Calculated mean nearest-neighbour distance and c-axis Drude plasma energy for crystals of two elements

The table below lists the mean nearest-neighbour distance and c-axis Drude plasma energy of 15 crystals of two elements, calculated with rev-vdW-DF2 in VASP.

```
crystal            mean nearest-neighbour distance (Å)  c-axis Drude plasma energy (eV)
MnS2 (R-3m)                                       2.32                             0.86
TaS2 (R-3m)                                       2.47                             1.55
NbS2 (R-3m)                                       2.48                             1.64
VS2 (R-3m)                                        2.34                             1.83
TaAs (WC type)                                    2.62                             2.24
TaP (WC type)                                     2.54                             2.45
PdS2 (CdI2 type)                                  2.41                             3.14
CoTe2 (CdI2 type)                                 2.55                             3.40
PtTe2 (CdI2 type)                                 2.72                             4.30
PdSe2 (CdI2 type)                                 2.54                             4.66
NiTe2 (CdI2 type)                                 2.59                             5.02
PdTe2 (CdI2 type)                                 2.73                             5.15
FeSe (NiAs type)                                  2.50                             5.55
PtRu2 (CdI2 type)                                 2.62                             6.10
IrRu2 (CdI2 type)                                 2.65                             7.69
```

- The highest c-axis Drude plasma energy in the table belongs to IrRu2, with 7.69 eV. The lowest belongs to MnS2, with 0.86 eV.
- As a rule, though not without exception, a crystal with a larger mean nearest-neighbour distance also has a higher c-axis Drude plasma energy.
- Compare TaAs and FeSe: the mean nearest-neighbour distance is 2.62 Å for TaAs and 2.50 Å for FeSe, so TaAs has the larger mean nearest-neighbour distance. Its c-axis Drude plasma energy, however, is lower: 2.24 eV against 5.55 eV.
- The 5 crystals that contain sulfur have a mean c-axis Drude plasma energy of 1.80 eV. The others have a mean of 4.66 eV.
- Consider VS2 1.83 eV, NbS2 1.64 eV, TaS2 1.55 eV. Only one element is exchanged, each time for the next one down the group, and the c-axis Drude plasma energy falls every time.